This table covers 9 crystals of two elements. The extinction coefficient at 589 nm and volume per atom shown for each were computed with r2SCAN+D3(BJ), and the runs were done in VASP.

```
crystal,structure,extinction coefficient at 589 nm,volume per atom (Å³)
AuCl3,P2_1/c,1.022,25.9
HfS2,P6_3/mmc,0.961,22.1
SnS2,P6_3/mmc,0.678,22.7
SiSe2,CdI2 type,0.325,21.5
SnS2,P6_3mc,0.025,22.9
SiS2,CdI2 type,0.000,18.0
SiO2,CdI2 type,0.000,9.3
RuO4,C2/c,0.000,14.5
CO2,Cmce,0.000,13.6
```

As a rule, the volume per atom is larger where the extinction coefficient at 589 nm is higher, with some exceptions. One exception is HfS2, with an extinction coefficient at 589 nm of 0.961 and a volume per atom of 22.1 Å³, compared with SnS2 (P6_3mc), with an extinction coefficient at 589 nm of 0.025 and a volume per atom of 22.9 Å³. Its extinction coefficient at 589 nm is higher, but its volume per atom is smaller. The 3 crystals that contain oxygen have a mean extinction coefficient at 589 nm of 0.000, and the others one of 0.502.